### Computed minimum direct gaps of selected crystals of space group R-3m

For 6 crystals of space group R-3m, the table lists minimum direct gaps as calculated at the optB86b-vdW level in VASP. Before these calculations, I relaxed all structures with r2SCAN. Unlike the other columns, the mean atomic mass is fixed by the formula.

```
crystal  minimum direct gap (eV)  mean atomic mass (u)
CsLuS2                       2.7                 93.00
Al4Br7                       2.5                 60.66
In4Br7                       2.3                 92.60
Ga4Br7                       2.1                 76.20
Al4C3                        2.0                 20.57
CuRhO2                       1.0                 49.61
```

Crystals with a higher mean atomic mass mostly have a larger minimum direct gap as well. The tendency does not hold for In4Br7 and Al4Br7. Although In4Br7 has the higher mean atomic mass, 92.60 u compared with 60.66 u, its minimum direct gap of 2.3 eV is smaller than the 2.5 eV of Al4Br7.

Replacing one element by the next in its group does not shift the minimum direct gap consistently (Al4Br7 2.5 eV, Ga4Br7 2.1 eV, In4Br7 2.3 eV). CsLuS2 has the largest minimum direct gap in the table, at 2.7 eV, and CuRhO2 the smallest, at 1.0 eV.